For 9 crystals that contain tungsten, formation energy and mean nearest-neighbour distance were computed with RPBE, using VASP 6.6.1, and are collected below. Mean atomic mass comes from the chemical formula, not from the calculations.

| crystal | structure | formation energy (eV/atom) | mean nearest-neighbour distance (Å) | mean atomic mass (u) |
|---|---|---|---|---|
| NbW7C8 | Fm-3m | 0.154 | 2.1940 | 92.2 |
| TiAlW | P-6m2 | −0.036 | 2.6607 | 86.2 |
| WO2 | rutile | −1.667 | 1.9939 | 71.9 |
| CoW2Si | F-43m | 0.135 | 2.6401 | 113.7 |
| Nb5W3C8 | I4/mmm | −0.244 | 2.2246 | 69.5 |
| WSiC2 | R3m | 0.265 | 1.9478 | 59.0 |
| VWPC | R3m | −0.299 | 2.2010 | 69.4 |
| CrW7 | C2/m | 0.041 | 2.7191 | 167.4 |
| HfWTe8 | P422 | −0.223 | 2.8871 | 138.3 |

Looking down the formation energy column, the values run from −1.667 eV/atom for WO2 to 0.265 eV/atom for WSiC2. No clear relation between formation energy and mean atomic mass shows up in this table.